For 14 bromine-doped crystals, the change in volume per atom and substitution energy were computed with PBE+D3(BJ) using the unnamed code, and the results are given in the table.

\begin{tabular}{lrrrr}
\hline
crystal & crystal structure & defect & change in volume (\%) & substitution energy (eV) \\
\hline
MoS2 & P6\_3/mmc & Br-doped, +0.75\% biaxial strain in the (0001) plane, cell of 24 atoms & 0.8 & 1.52 \\
Hf3TeSe4S & P3m1 & Br-doped, cell of 36 atoms & -0.4 & -0.95 \\
NbW2Se2S4 & Cm & Br-doped, cell of 27 atoms & 1.8 & 0.57 \\
Ga2TeSe & P3m1 & Br-doped, cell of 48 atoms & 0.5 & 0.74 \\
TaMoS4 & P-6m2 & Br-doped, cell of 24 atoms & 1.5 & -0.10 \\
Zr2Sn2Se5S3 & Cm & Br-doped, cell of 24 atoms & 1.0 & -0.47 \\
WMoS4 & P-3m1 & Br-doped, cell of 48 atoms & 0.4 & 1.95 \\
CaCl2 & R-3m & Br-doped, cell of 48 atoms & 0.6 & 0.42 \\
GaIn3TeSe3 & P3m1 & Br-doped, cell of 32 atoms & -0.6 & -0.32 \\
Hf2Se3S & P3m1 & Br-doped, cell of 24 atoms & 0.9 & 0.37 \\
WSeS & C2/m & Br-doped, cell of 24 atoms & 0.7 & 1.99 \\
Nb2W2Se3S5 & P3m1 & Br-doped, cell of 36 atoms & 0.2 & -0.62 \\
NbSbS4 & P-6m2 & Br-doped, cell of 24 atoms & 3.7 & -0.78 \\
SiSeS & Pban & Br-doped, cell of 48 atoms & 1.1 & 0.73 \\
\hline
\end{tabular}

Among these crystals, Br-doped NbSbS4 shows the largest change in volume per atom (3.7 %), while Br-doped GaIn3TeSe3 shows the smallest (-0.6 %). Within this set, the substitution energy does not follow the change in volume per atom in any recognizable way. Separating the 3 crystals that contain tellurium from the rest gives mean change in volume per atom values of -0.2 % and 1.2 % respectively. Each defect is neutral, and its energy is taken relative to the pure elements with which atoms are exchanged.